## Calculated change in volume per atom and density of states near the Fermi level for chlorine-doped crystals

Below, the table shows the change in volume per atom and density of states near the Fermi level of 6 chlorine-doped crystals, as we calculate them with LDA in the unnamed plane-wave code.

| crystal | crystal structure | defect | change in volume (%) | DOS within 0.4 eV of the Fermi level (states/eV per atom) |
|---|---|---|---|---|
| CsAg4Se3 | P4/mmm | Cl-doped, cell of 32 atoms | 0.8 | 0.31 |
| Ti5WC6 | C2/m | Cl-doped, cell of 36 atoms | 3.2 | 0.27 |
| Nb2CN | P-6m2 | Cl-doped, cell of 48 atoms | 1.4 | 0.43 |
| TiWC2 | R-3m | Cl-doped, cell of 52 atoms | 2.3 | 0.32 |
| Mg4P2Se | P4/mmm | Cl-doped, cell of 28 atoms | -0.6 | 0.35 |
| Hg2AsI | R3m | Cl-doped, cell of 28 atoms | -1.4 | 0.12 |

We find no clear connection between the density of states near the Fermi level and the change in volume per atom of these crystals. Of all the crystals here, Cl-doped Ti5WC6 shows the largest change in volume per atom, at 3.2 %, while Cl-doped Hg2AsI shows the smallest change in volume per atom, at -1.4 %. Averaged over the 3 crystals that contain carbon, the change in volume per atom is 2.3 %. For the remaining crystals, the mean is -0.4 %.